This table collects outward shift of the neighbours, maximum shift of a host atom, maximum gap near the Fermi level and defect formation energy for 14 point defects in crystals that contain tin, all obtained from PBEsol calculations in GPAW.

```
crystal     crystal structure                                                      defect  mean outward shift of neighbours (Å)  max. shift of a host atom (Å)  max. gap near the Fermi level (eV)  defect formation energy (eV)
Sn2SeS3                  Imm2                          S-on-Se antisite, cell of 24 atoms                                -0.013                          0.026                                0.65                         -0.17
Si5Ge7Sn2                Imm2                         Si-on-Sn antisite, cell of 28 atoms                                -0.169                          0.190                                0.26                         -0.10
GeSnC2                      –  C vacancy (next to 2 Ge and 1 Sn), sheet, cell of 31 atoms                                -0.098                          0.380                                0.54                          0.29
Cu2ZnSnS4                 I-4                  Cu vacancy (site 2 of 2), cell of 31 atoms                                -0.077                          0.080                                0.37                          0.84
Ge2SnTe2Se               P3m1                                Sn vacancy, cell of 23 atoms                                 0.073                          0.268                                0.31                          0.89
SiGeSn2C4               P-4m2                         Sn-on-Si antisite, cell of 32 atoms                                 0.194                          0.198                                1.26                          1.83
Si3SnC4                 P-43m                          Si-on-C antisite, cell of 32 atoms                                 0.255                          0.269                                0.86                          2.87
InCuSn2P4                 I-4                                In vacancy, cell of 31 atoms                                -0.296                          0.303                                0.24                          3.05
Si4SnC5                  P3m1            Si-on-C antisite (site 2 of 5), cell of 40 atoms                                 0.225                          0.292                                0.22                          3.43
SiGeSnO6                   P1                   O vacancy (site 1 of 6), cell of 26 atoms                                -0.185                          0.471                                2.87                          3.55
SnSiO4                   Cmmm                   O vacancy (4-fold site), cell of 23 atoms                                -0.216                          0.824                                2.26                          3.71
SnSeS                       –  Sn vacancy (next to 2 S and 4 Se), sheet, cell of 26 atoms                                -0.097                          1.108                                0.83                          3.73
GeSn3O8                  Immm                   O vacancy (site 1 of 3), cell of 23 atoms                                -0.158                          0.559                                1.46                          4.06
Hf2SnS6                     –                         Hf vacancy, sheet, cell of 26 atoms                                 0.332                          1.188                                1.17                          6.97
```

The extremes of maximum shift of a host atom are 1.188 Å for the Hf vacancy in Hf2SnS6 and 0.026 Å for the S-on-Se antisite in Sn2SeS3. Most crystals with a larger maximum shift of a host atom also show a higher defect formation energy. Compare the C vacancy in GeSnC2 and the Sn-on-Si antisite in SiGeSn2C4. The maximum shift of a host atom is 0.380 Å for the C vacancy in GeSnC2 and 0.198 Å for the Sn-on-Si antisite in SiGeSn2C4, and the defect formation energy is 0.29 eV for the C vacancy in GeSnC2 and 1.83 eV for the Sn-on-Si antisite in SiGeSn2C4. The crystal with the larger maximum shift of a host atom thus has the lower defect formation energy, against the tendency. The defects are neutral. Their energies are for atoms exchanged with the pure elements.